Band gap, electron affinity and surface energy across films with (11-20) faces that contain oxygen

For 9 films with (11-20) faces that contain oxygen, PBE calculations in Quantum ESPRESSO yield the band gap, electron affinity and surface energy shown in the table.

| crystal | crystal structure | film | band gap (eV) | electron affinity (eV) | surface energy (J/m²) |
|---|---|---|---|---|---|
| Cs2O(11-20) | R-3m | 10.7 Å | 0.6 | 1.56 | 0.1 |
| Zn3CdO4(11-20) | P3m1 | 5.0 Å | 1.3 | 4.60 | 0.8 |
| MgZnO2(11-20) | P-6m2 | 5.3 Å | 1.4 | 3.60 | 1.0 |
| Cs6IClO2(11-20) | P-6m2 | 8.1 Å | 1.4 | 1.17 | 0.1 |
| LaAgO2(11-20) | R-3m | 5.8 Å | 2.1 | 1.80 | 0.7 |
| ZnBeO2(11-20) | P3m1 | 8.9 Å | 2.4 | 3.54 | 0.4 |
| Na2TaNbO6(11-20) | R-3 | 8.3 Å | 2.5 | 3.90 | 1.0 |
| Al2O3(11-20) | R3m | 9.1 Å | 3.3 | 3.42 | 1.4 |
| RbClO3(11-20) | R3m | 12.1 Å | 5.2 | 1.13 | 0.1 |

In general, where the surface energy is higher, the electron affinity is larger too. One exception is Al2O3(11-20) compared with Zn3CdO4(11-20). Its surface energy is higher (1.4 J/m² against 0.8 J/m²), while its electron affinity is smaller (3.42 eV against 4.60 eV).